The table below gathers 14 sulfur-doped crystals and gives their maximum gap near the Fermi level, change in volume per atom and distance to the site's neighbours, all calculated with PBEsol in VASP 6.6.1.

```
crystal    crystal structure                                                             defect  max. gap near the Fermi level (eV)  change in volume (%)  mean distance to neighbours (Å)
BN                  wurtzite                                          S-doped, cell of 36 atoms                                3.97                  4.18                             1.80
CsRbCl2               P4/mmm                                          S-doped, cell of 32 atoms                                3.58                  0.29                             3.47
MgSiN2                Pna2_1                                          S-doped, cell of 32 atoms                                3.29                  4.56                             2.24
Sr2TaAlO6              Fm-3m                                          S-doped, cell of 40 atoms                                3.03                  3.65                             2.23
GaAlN2                  P3m1  S-doped, −2% biaxial strain in the (0001) plane, cell of 36 atoms                                2.57                  2.45                             2.23
La2SeO2                P-3m1                                          S-doped, cell of 30 atoms                                2.35                 −0.75                             3.06
MgGeN2                  R-3m                                          S-doped, cell of 28 atoms                                1.68                  6.55                             2.34
Al2AsP                 P-4m2                                          S-doped, cell of 32 atoms                                1.02                 −1.26                             2.44
Ga2AsP                   R3m                                          S-doped, cell of 28 atoms                                1.00                  0.19                             2.44
Al3In2As5               Imm2                                          S-doped, cell of 30 atoms                                0.69                 −0.04                             2.55
GaAgO2                  R-3m                                          S-doped, cell of 28 atoms                                0.68                  4.07                             2.27
Si3Ge3N8                R-3m                                          S-doped, cell of 28 atoms                                0.65                  4.95                             2.22
Ga4As3P                P-43m                                          S-doped, cell of 32 atoms                                0.54                  1.10                             2.47
YSc2InN4              I4/mmm                                          S-doped, cell of 32 atoms                                0.44                  2.87                             2.49
```

At one end of the range stands S-doped BN, whose maximum gap near the Fermi level of 3.97 eV is the largest here. At the other end is S-doped YSc2InN4, with 0.44 eV. Comparing the maximum gap near the Fermi level with the distance to the site's neighbours reveals no obvious pattern among these crystals. Averaged over the 4 crystals that contain arsenic, the maximum gap near the Fermi level comes to 0.81 eV. The remaining crystals average 2.22 eV.